**Calculated volume per atom and maximum atomic spin moment for crystals of space group I4mm**

For 9 crystals of space group I4mm, we calculated the volume per atom and maximum atomic spin moment with PBE in VASP, and the results are collected below.

| crystal | volume per atom (Å³) | max. spin moment of an atom (μB) |
|---|---|---|
| Ca3VPO7 | 11.3 | 1.39 |
| Co3NiRu | 11.7 | 1.79 |
| Tl2Ni9Hg | 13.4 | 0.33 |
| TlCo9HgPb | 13.7 | 1.77 |
| SrCaIrO4 | 13.7 | 0.38 |
| SmCuBiO4 | 14.0 | 4.95 |
| CoPdPt | 14.1 | 2.01 |
| V6Al8Ga8Ir7 | 15.3 | 1.88 |
| EuAl3Ga | 20.6 | 6.55 |

The maximum atomic spin moment and the volume per atom go roughly together in this table, in that a larger maximum atomic spin moment usually comes with a larger volume per atom. One exception is Co3NiRu against SrCaIrO4: Co3NiRu has the larger maximum atomic spin moment (1.79 μB against 0.38 μB), yet its volume per atom is smaller, at 11.7 Å³ compared with 13.7 Å³.

Ca3VPO7 and Tl2Ni9Hg go against the tendency as well. With 1.39 μB, Ca3VPO7 has the larger maximum atomic spin moment (the figure for Tl2Ni9Hg is 0.33 μB), but at 11.3 Å³ its volume per atom is smaller than that of Tl2Ni9Hg, 13.4 Å³. The volume per atom ranges from 11.3 Å³ for Ca3VPO7 up to 20.6 Å³ for EuAl3Ga.